Here we look at 6 point defects in crystals that contain sodium. Their distance to the site's neighbours and change in volume per atom were calculated in SevenNet with SevenNet-0, and the table below shows the results.

```
crystal    crystal structure                                              defect  mean distance to neighbours (Å)  change in volume (%)
NaNbSe2             P6_3/mmc  12.5% Ba, +1.2% biaxial strain in the (0001) plane                           3.1036                  1.43
Na3CaYSe4              P-43m                          Lu-doped, cell of 36 atoms                           2.7533                 -0.68
NaCrS2                  R-3m                                             12.5% P                           2.3933                 -0.33
KNaMg2F6              P4/mmm                                             16.7% O                           2.0467                  2.27
KNaVF6                 F-43m                          Fe-doped, cell of 36 atoms                           1.9571                  1.43
Na2CO3                  C2/m                                               25% B                           1.3747                  0.86
```

As for the distance to the site's neighbours, the two ends of the range are marked by NaNbSe2 with 12.5% Ba with 3.1036 Å and by Na2CO3 with 25% B with 1.3747 Å. Knowing the change in volume per atom of a crystal here tells you little about its distance to the site's neighbours, since the two show no clear connection.